Values of work function and density of states near the Fermi level calculated for films that contain antimony

We calculated the work function and density of states near the Fermi level of 10 films that contain antimony with PBEsol in GPAW and list the results below.

```
crystal,crystal structure,film,work function (eV),DOS within 0.2 eV of the Fermi level (states/eV per atom)
YScSb(101),–,"7 Å, Y at the surface",2.94,1.73
NaMnSb(100),P4/nmm,10.8 Å,3.48,0.68
NaZnSb(100),–,"11 Å, Na at the surface",3.56,0.08
Sc2TaPd2Sb(110),–,"9 Å, Ta at the surface",3.89,0.79
Y2Al3SbAs(001),–,"14 Å, Sb at the surface",4.01,0.32
In5Bi2Sb3(100),–,"14 Å, Bi at the surface",4.26,0.45
In5Sb3P2(100),–,"14 Å, P at the surface",4.36,0.49
Cr2SbTe(11-20),P-6m2,6.0 Å,4.42,0.57
Ni3Sb2As4(111),–,"10 Å, Sb at the surface",4.51,0.64
CrPdSb2(10-10),P-3m1,3.5 Å,4.83,0.68
```

Between the work function and the density of states near the Fermi level of these crystals there is no clear connection.